Computed Young's modulus, elastic constant C33 and volume per atom for crystals that contain oxygen

We calculate Young's modulus, elastic constant C33 and volume per atom for 11 crystals that contain oxygen with MACE-MPA-0+D3(BJ), running MACE 0.3.16, and list the results below.

| crystal | structure | Young's modulus (GPa) | C33 (GPa) | volume per atom (Å³) |
|---|---|---|---|---|
| La5YO9 | P3m1 | 92.9 | 127 | 15.69 |
| BaSr2Hf3O9 | P4/mmm | 252.7 | 337 | 14.19 |
| KLaSn2O6 | P4/mmm | 217.8 | 299 | 13.57 |
| Na2InH4ClO4 | P4/nmm | 28.6 | 42 | 13.48 |
| Lu2GaInO6 | P-6m2 | 174.9 | 214 | 12.85 |
| GaInCu2O4 | P-3m1 | 115.1 | 360 | 12.64 |
| ScAlIn2O6 | P-6m2 | 183.1 | 266 | 12.05 |
| ZrZnO3 | R3c | 168.4 | 217 | 11.97 |
| YAl3O6 | R-3 | 239.6 | 309 | 11.06 |
| Li2NbSbO6 | R-3 | 230.0 | 241 | 10.72 |
| ZnH2O2 | P-3m1 | 96.3 | 134 | 8.28 |

Among these crystals, BaSr2Hf3O9 shows the highest Young's modulus (252.7 GPa), while Na2InH4ClO4 shows the lowest (28.6 GPa). The table shows the elastic constant C33 mostly following the Young's modulus: higher Young's modulus, higher elastic constant C33. Not every pair follows the pattern. For Li2NbSbO6 and GaInCu2O4, the Young's moduli are 230.0 GPa and 115.1 GPa, so Li2NbSbO6 has the higher Young's modulus, yet the elastic constants C33 are 241 GPa and 360 GPa, and the elastic constant C33 of Li2NbSbO6 is the lower one.

These calculations do not show whether all of these crystals can be made, and some exist only on paper.